## Numerical results for crystals of the CsCl type that contain silver: Fermi velocity, density of states near the Fermi level and lattice parameter a

Calculations with PW91 in SIESTA gave the Fermi velocity, density of states near the Fermi level and lattice parameter a of 6 crystals of the CsCl type that contain silver, which the table reports.

```
crystal  mean Fermi velocity (×10⁵ m/s)  DOS within 0.2 eV of the Fermi level (states/eV per atom)  a (Å)
TiAg                               2.97                                                       0.88  3.280
ScAg                               4.31                                                       0.84  3.428
LaAg                               4.57                                                       1.09  3.793
LiAg                              10.27                                                       0.29  3.152
MgAg                              13.03                                                       0.29  3.324
ZnAg                              14.72                                                       0.25  3.164
```

Crystals with a larger lattice parameter a tend to have a higher density of states near the Fermi level. The tendency does not hold for ScAg compared with TiAg. Although the lattice parameter a of ScAg is larger, at 3.428 Å against 3.280 Å, its density of states near the Fermi level of 0.84 states/eV per atom is lower than the 0.88 states/eV per atom of TiAg. Of all entries, LaAg has the largest lattice parameter a (3.793 Å) and LiAg the smallest lattice parameter a (3.152 Å).